For 10 films with (100) faces, the surface energy and density of states near the Fermi level below were calculated with PBE in SIESTA 5.4.2.

\begin{tabular}{lrrrr}
\hline
crystal & crystal structure & film & surface energy (J/m²) & DOS within 0.2 eV of the Fermi level (states/eV per atom) \\
\hline
HfWO4(100) & Pmn2\_1 & 9.1 Å & 1.06 & 0.2 \\
NiPdSiGe(100) & Pmn2\_1 & 5.0 Å & 1.32 & 0.4 \\
SrHfRu2Ge2(100) & Pmn2\_1 & 6.6 Å & 1.20 & 0.5 \\
SrPd2As2(100) & I4/mmm & 6.7 Å & 0.86 & 0.5 \\
Mo3B2(100) & P4/mbm & 12.1 Å & 3.20 & 0.6 \\
ScNbB2(100) & Pmn2\_1 & 9.5 Å & 2.60 & 0.6 \\
PdGe(100) & Pnma & 5.9 Å & 1.31 & 0.6 \\
FeNi(100) & C2/m & 8.3 Å & 2.20 & 1.0 \\
LuZrSb(100) & I4/mmm & 6.4 Å & 1.36 & 1.1 \\
ReW4(100) & C2/m & 6.5 Å & 3.85 & 1.1 \\
\hline
\end{tabular}

As a tendency, the density of states near the Fermi level is higher where the surface energy is higher. Mo3B2(100) breaks this tendency: its surface energy is higher than that of LuZrSb(100) (3.20 J/m² against 1.36 J/m²), yet its density of states near the Fermi level is lower (0.6 states/eV per atom against 1.1 states/eV per atom).